The table lists the formation energy and elastic constant C13 of 7 crystals that contain titanium, calculated with HSE06 in the unnamed plane-wave code.

| crystal | structure | formation energy (eV/atom) | C13 (GPa) |
|---|---|---|---|
| Ti2N2O | I4/mmm | −2.11 | 141 |
| Ti3N2 | R-3m | −1.62 | 126 |
| Ti2TaSi2 | P4/mbm | −0.85 | 120 |
| Ti7NbC4 | R3m | −0.78 | 72 |
| TiAlPt2 | P4/mmm | −1.10 | 176 |
| ZrTiC2 | P-3m1 | −0.95 | 132 |
| Ti2In | P6_3/mmc | −0.15 | 36 |

There is a general tendency for the elastic constant C13 to be lower in crystals where the formation energy is higher. TiAlPt2 goes against this tendency. Its formation energy is higher than that of Ti2N2O (−1.10 eV/atom against −2.11 eV/atom), yet its elastic constant C13 is higher (176 GPa against 141 GPa). The highest elastic constant C13 in the table belongs to TiAlPt2 (176 GPa), the lowest to Ti2In (36 GPa).